For 21 crystals of four elements, I ran r2SCAN calculations in VASP and collected the density and effective hole mass in the table below. The calculations do not produce the mean atomic mass. It is taken from the formula.

| crystal | structure | density (g/cm³) | mean atomic mass (u) | hole mass (mₑ) |
|---|---|---|---|---|
| Zn5Hg3SeS7 | P3m1 | 5.742 | 77.00 | 0.36 |
| Y3Sc2AlN6 | P2/m | 5.144 | 38.97 | 0.40 |
| Ba3SrTa2O9 | P6_3/mmc | 6.667 | 67.03 | 2.62 |
| ZrHfAl4O10 | Amm2 | 5.048 | 33.60 | 1.14 |
| AlIn5As5P | Pmm2 | 5.167 | 83.89 | 0.31 |
| LaMgScO4 | P4/nmm | 5.291 | 38.88 | 2.07 |
| ScAlBi2O6 | P4/mmm | 8.142 | 58.59 | 1.44 |
| ZrHfSi2O8 | Cm | 5.212 | 37.82 | 3.15 |
| Y2Tl2S3O | Pm | 5.880 | 87.34 | 0.45 |
| LiAgGeS3 | P2_1 | 3.697 | 47.27 | 1.68 |
| NaHf2FeO6 | Amm2 | 6.542 | 53.18 | 1.82 |
| Cd2Hg2SeS3 | P3m1 | 6.238 | 100.14 | 0.14 |
| La3BiCl4O4 | I4mm | 5.929 | 69.29 | 1.96 |
| ZnIn2Te3Se | Cm | 5.479 | 108.11 | 0.26 |
| Zn2Cd3HgTe6 | Cm | 6.017 | 119.51 | 0.20 |
| Sc2Al3In2N7 | R3m | 5.669 | 35.61 | 0.73 |
| Ti3SnPb2O9 | P4/mmm | 7.467 | 54.71 | 0.47 |
| CsNb2BiO7 | P4/mmm | 6.185 | 58.15 | 1.07 |
| NaCa4AsO3 | P-6m2 | 2.427 | 34.02 | 2.49 |
| Cd5HgSe3S3 | P3m1 | 5.557 | 91.31 | 0.27 |
| ZnSiSbAs | I2_12_12_1 | 4.932 | 72.54 | 0.16 |

The extremes of the effective hole mass are ZrHfSi2O8 at 3.15 mₑ and Cd2Hg2SeS3 at 0.14 mₑ. The effective hole mass and the mean atomic mass tend to move in opposite directions in this table. Ba3SrTa2O9 and Sc2Al3In2N7 go against this: the effective hole mass of Ba3SrTa2O9 is larger (2.62 mₑ against 0.73 mₑ), yet its mean atomic mass is higher (67.03 u against 35.61 u). The same happens with La3BiCl4O4 and Y3Sc2AlN6. Although La3BiCl4O4 has the larger effective hole mass, 1.96 mₑ against 0.40 mₑ, its mean atomic mass of 69.29 u is higher than that of Y3Sc2AlN6, which is 38.97 u. Averaged over the 11 entries that contain oxygen, the effective hole mass is 1.70 mₑ. The remaining crystals average 0.45 mₑ.